### Point defects in crystals that contain carbon compared by change in volume per atom and distance to the site's neighbours

We start from 10 point defects in crystals that contain carbon. For each of them the table gives the change in volume per atom and distance to the site's neighbours, calculated at the PET-OMat-S level with UPET 0.3.1.

```
crystal    crystal structure                      defect  change in volume (%)  mean distance to neighbours (Å)
NbWSi3C5                P3m1   V-doped, cell of 40 atoms                −1.176                            1.972
Zr3MoC4                 R-3m                     6.25% B                 0.525                            2.311
Hf7TiC4N4               Pmm2  Zr-doped, cell of 32 atoms                 0.249                            2.298
HfSiC2                    Cm   P-doped, cell of 32 atoms                 0.557                            2.392
Zr3CN                    R3c                     12.5% S                 1.789                            2.479
MgNi3C                 Pm-3m   N-doped, cell of 35 atoms                 0.044                            1.901
TiTaC2                  R-3m   P-doped, cell of 28 atoms                 3.330                            2.380
HfTi2CN2               P-3m1   W-doped, cell of 24 atoms                 0.253                            2.199
Ti2Nb2CN3               Pmmm   V-doped, cell of 32 atoms                −0.286                            2.182
SiC                   P6_3mc                    4.17% Al                 0.827                            2.000
```

No crystal in the table exceeds P-doped TiTaC2 in change in volume per atom (3.330 %), and none falls below V-doped NbWSi3C5 (−1.176 %). In most cases, the crystal with the larger change in volume per atom also has the larger distance to the site's neighbours. A counterexample is found in SiC with 4.17% Al and Zr-doped Hf7TiC4N4: 0.827 % against 0.249 % in change in volume per atom, so SiC with 4.17% Al has the larger change in volume per atom, but 2.000 Å against 2.298 Å in distance to the site's neighbours, so its distance to the site's neighbours is smaller.